**Crystals of three elements: calculated density and shear modulus**

Using MACE with MACE-MPA-0, I obtained density and shear modulus for 10 crystals of three elements. These are listed in the table. The mean atomic mass is given by the formula and was not part of the calculations.

```
crystal   structure  mean atomic mass (u)  density (g/cm³)  shear modulus (GPa)
Mg6MnO8       Fm-3m                  21.9             3.55                 91.7
Y2Sc3N5        C2/m                  38.3             4.93                144.7
Ni2CuTe4     spinel                  98.8             7.17                 21.7
Hg2SeS           Cm                 128.1             7.32                 13.0
NbAl5Rh4     P4/mmm                  63.9             7.51                 91.6
VMoAs2        P-3m1                  74.2             7.88                111.8
Fe3CoNi3       Imm2                  57.5             8.36                 68.2
Co2NiCu      P4/mmm                  60.0             8.88                 91.8
Al2NiPt        P2_1                  76.9             9.36                 72.6
Cu2PdSn      P2_1/m                  88.1             9.65                 30.6
```

The largest value of shear modulus in this set, 144.7 GPa, is that of Y2Sc3N5. The smallest, 13.0 GPa, is that of Hg2SeS. Sorting by shear modulus shows a tendency: the crystals with a higher shear modulus mostly have a lower mean atomic mass. This does not hold for VMoAs2 and Fe3CoNi3. Although VMoAs2 has the higher shear modulus (111.8 GPa against 68.2 GPa), its mean atomic mass of 74.2 u is higher than that of Fe3CoNi3, 57.5 u. I separated the 3 crystals that contain copper from the rest. Their mean shear modulus is 48.0 GPa, that of the rest 84.8 GPa.